The following values of distance to the site's neighbours, change in volume per atom and maximum gap near the Fermi level were computed for 10 yttrium-doped crystals. All calculations were performed with HSE06 in the unnamed plane-wave code.

```
crystal,crystal structure,defect,mean distance to neighbours (Å),change in volume (%),max. gap near the Fermi level (eV)
La3NbO7,Pnma,"Y-doped, cell of 44 atoms",2.33,-0.866,4.6
SrSc2O4,Cmcm,"Y-doped, cell of 42 atoms",2.37,-1.410,4.2
Sc6TeO12,R-3,"Y-doped, cell of 38 atoms",2.24,1.666,5.5
SrTiO3,I4/mcm,"Y-doped, cell of 40 atoms",2.67,-0.784,3.5
InN,wurtzite,"Y-doped, cell of 48 atoms",2.23,0.667,0.9
ScN,rock salt,"Y-doped, cell of 54 atoms",2.32,1.104,0.9
InSb,zinc blende,"Y-doped, cell of 32 atoms",2.98,1.388,0.6
TiO2,I4_1/amd,"Y-doped, cell of 54 atoms",2.17,2.617,2.8
ScNbO4,P2/c,"Y-doped, cell of 24 atoms",2.24,2.388,5.2
Sr2GeO4,Ama2,"Y-doped, cell of 28 atoms",2.21,1.343,2.8
```

The largest maximum gap near the Fermi level in the table is found for Y-doped Sc6TeO12, at 5.5 eV, and the smallest maximum gap near the Fermi level for Y-doped InSb, at 0.6 eV. No clear relation between the distance to the site's neighbours and the maximum gap near the Fermi level can be seen in this table.